# On the formation energies of crystals of four elements

For 19 crystals of four elements, the formation energies were computed with Quantum ESPRESSO 7.5 using PBE. The values are collected in the table below. Only the mean atomic mass is independent of the calculations. It is obtained from the formula of each crystal. Not all of these crystals need exist outside of calculation. Results of this kind leave open whether they can be made.

| crystal | structure | formation energy (eV/atom) | mean atomic mass (u) |
|---|---|---|---|
| SrLi4B2O6 | P4_2/mnm | -2.430 | 18 |
| Ti5V2C2N5 | R3m | -1.329 | 31 |
| Li2CdGeO4 | C222_1 | -1.735 | 33 |
| Ti2Ni2Si3Ge | Pm | -0.410 | 46 |
| TiFe2BiO6 | R3 | -1.668 | 46 |
| AlGaIn2O4 | P-31m | -1.752 | 49 |
| Zr4Ti3VSi8 | Pm | -0.772 | 49 |
| Sr2TiIrO6 | I4/m | -2.391 | 51 |
| In6IrSi2O8 | Fm-3m | -1.573 | 63 |
| HfNb2CN2 | P-3m1 | -1.143 | 67 |
| FeCoNiPd | Pmm2 | -0.037 | 70 |
| TaNb2MoP4 | P-6m2 | -0.916 | 73 |
| TaNb2Co8Mo | P-4m2 | -0.104 | 78 |
| Rb4MoSe3S | R3m | -0.836 | 79 |
| In10SbAsP8 | Pm | -0.199 | 80 |
| NiAgAsBr | R3m | -0.065 | 80 |
| TiHgSbN | P3m1 | 0.184 | 96 |
| Ta3Co3RuGe | R3 | -0.046 | 112 |
| Hg4PTe2Br | Pmm2 | -0.145 | 146 |

Of the crystals listed, TiHgSbN has the highest formation energy, at 0.184 eV/atom, and SrLi4B2O6 the lowest, at -2.430 eV/atom. Broadly speaking, mean atomic mass and formation energy move together: the crystals whose mean atomic mass is higher mostly show a higher formation energy. A comparison of Sr2TiIrO6 with Ti5V2C2N5 runs the other way. With 51 u against 31 u, the mean atomic mass of Sr2TiIrO6 is higher, while its formation energy, -2.391 eV/atom against -1.329 eV/atom, is lower. Splitting the table, one finds a mean formation energy of -1.925 eV/atom among the 6 crystals that contain oxygen and of -0.448 eV/atom among the others.